# Density of states near the Fermi level, work function and surface energy of films with (001) faces

Below are the density of states near the Fermi level, work function and surface energy of 9 films with (001) faces. They were calculated with CP2K 2026.2, using PBE.

| crystal | crystal structure | film | DOS within 0.2 eV of the Fermi level (states/eV per atom) | work function (eV) | surface energy (J/m²) |
|---|---|---|---|---|---|
| Pd(001) | fcc | 5.9 Å | 2.4 | 4.86 | 1.56 |
| RhRu(001) | C2/m | 9.2 Å | 1.6 | 4.44 | 2.61 |
| HfNi(001) | Cmcm | 10.2 Å | 0.8 | 4.06 | 2.04 |
| LiNiO2(001) | I4_1/amd | 4.2 Å | 0.6 | 5.38 | 1.24 |
| RuO2(001) | rutile | 7.8 Å | 0.5 | 4.35 | 1.72 |
| Ta4C5(001) | I4/m | 8.8 Å | 0.4 | 4.63 | 1.54 |
| TiN(001) | rock salt | 6.4 Å | 0.4 | 2.96 | 1.28 |
| TaC(001) | rock salt | 4.5 Å | 0.4 | 3.26 | 1.81 |
| HfN(001) | rock salt | 13.6 Å | 0.3 | 2.17 | 1.54 |

The calculated work function was largest for LiNiO2(001) (5.38 eV) and smallest for HfN(001) (2.17 eV). As a tendency, the density of states near the Fermi level was higher for crystals with a larger work function. Ta4C5(001) was an exception when compared with HfNi(001). Its work function was larger, 4.63 eV against 4.06 eV, and yet its density of states near the Fermi level was lower, 0.4 states/eV per atom against 0.8 states/eV per atom. The comparison of LiNiO2(001) with RhRu(001) gave another exception. LiNiO2(001) had the larger work function, at 5.38 eV against 4.44 eV, and yet its density of states near the Fermi level was lower, at 0.6 states/eV per atom against 1.6 states/eV per atom.